# Results for magnesium-doped crystals: substitution energy, change in volume per atom and distance to the site's neighbours

For 9 magnesium-doped crystals, the substitution energy, change in volume per atom and distance to the site's neighbours were calculated with PET-OMat-S using UPET 0.3.1. The results are given in the table below.

| crystal | crystal structure | defect | substitution energy (eV) | change in volume (%) | mean distance to neighbours (Å) |
|---|---|---|---|---|---|
| Ti5Al2C3 | R-3m | Mg-doped, cell of 40 atoms | 3.64 | 0.8 | 2.27 |
| LuInAu2 | Heusler | Mg-doped, cell of 32 atoms | -0.72 | -0.3 | 2.87 |
| LiAl | I4_1/amd | Mg-doped, −0.75% biaxial strain in the (001) plane, cell of 32 atoms | 0.84 | 1.4 | 2.80 |
| NaYS2 | R-3m | Mg-doped, cell of 28 atoms | 3.34 | -1.8 | 2.72 |
| Au2PbP2 | Cmcm | Mg-doped, cell of 30 atoms | 0.03 | 0.6 | 2.54 |
| CdS | zinc blende | Mg-doped, cell of 32 atoms | -1.53 | -0.8 | 2.48 |
| Al2In6AsN7 | Cm | Mg-doped, cell of 32 atoms | -1.35 | -1.2 | 2.12 |
| SrTiO3 | I4/mcm | Mg-doped, cell of 40 atoms | 2.70 | -1.7 | 2.73 |
| LiNbO3 | R-3 | Mg-doped, cell of 40 atoms | -1.19 | -1.3 | 2.14 |

With 1.4 %, Mg-doped LiAl showed the largest change in volume per atom of all entries. At the other end, the change in volume per atom of Mg-doped NaYS2 was -1.8 %. Within this table, the change in volume per atom could not be predicted from the distance to the site's neighbours.

Only neutral defects were considered, with energies referenced to exchange of atoms with the pure elements.